### Values of band gap, effective electron mass and effective hole mass for crystals that contain tin

The 9 crystals that contain tin below are listed with their band gap, effective electron mass and effective hole mass, computed by PW91 in VASP 6.6.1. The atomic positions and cell shapes come from an earlier relaxation with PBE. Mean atomic mass: computed from the formula, independent of the calculations.

| crystal | structure | band gap (eV) | mean atomic mass (u) | electron mass (mₑ) | hole mass (mₑ) |
|---|---|---|---|---|---|
| Hf2SiSnO8 | P-1 | 2.8 | 52.65 | 0.456 | 2.096 |
| Si4SnC5 | R3m | 1.1 | 29.11 | 0.393 | 0.611 |
| HfSnO4 | P2_1/c | 2.4 | 60.20 | 0.371 | 1.764 |
| CaSnO2 | R3m | 1.8 | 47.70 | 1.504 | 1.601 |
| ZrSn3S8 | R-3m | 0.7 | 58.65 | 0.473 | 1.022 |
| SnSiO4 | Cmmm | 1.9 | 35.13 | 0.259 | 1.409 |
| Hf2SiSnO8 | Pc | 2.8 | 52.65 | 0.459 | 2.081 |
| TiSn3S8 | R-3m | 0.5 | 55.04 | 0.646 | 0.994 |
| Si5Sn3 | C2/c | 0.5 | 62.07 | 0.150 | 0.158 |

A larger band gap mostly goes with a larger effective hole mass in these crystals. The trend does not hold for Si4SnC5 relative to ZrSn3S8: band gap 1.1 eV against 0.7 eV, effective hole mass 0.611 mₑ against 1.022 mₑ. The crystal with the larger band gap thus has the smaller effective hole mass.